All of the numbers in the following table come from calculations with PET-OMat-S, run in UPET 0.3.1. They give the elastic constant C11 and Young's modulus of 11 crystals that contain magnesium.

```
crystal             C11 (GPa)  Young's modulus (GPa)
MgGeN2 (R3m)              239                    177
MgGeN2 (P-6m2)            185                    170
Mg2Mn6CN (P4/mmm)         177                    150
MgS (rock salt)           136                    124
Mg2ZrHfS6 (R3)            117                     79
Mg2ZnNiSn2 (R3m)           97                     73
Mg2GaCuSe4 (I-42m)         69                     56
MgAl2Se4 (I-42m)           57                     49
Mg3Cd3TeS5 (P3m1)          71                     45
Mg3Se2S (I-4m2)            75                     44
Mg3Cu3Bi4 (P-43m)          46                      5
```

The Young's modulus and the elastic constant C11 generally go up together here: where the Young's modulus is higher, the elastic constant C11 is usually higher too. Not every pair follows the trend, however. Mg2GaCuSe4 has a higher Young's modulus than Mg3Se2S, with 56 GPa compared with 44 GPa, but its elastic constant C11 of 69 GPa is lower than the 75 GPa of Mg3Se2S. Reading down the column, we find that the elastic constant C11 is highest for MgGeN2 (R3m), at 239 GPa, and lowest for Mg3Cu3Bi4, at 46 GPa. Averaged over the 3 crystals that contain nitrogen, the elastic constant C11 is 200 GPa. For all the other crystals, the average is 84 GPa.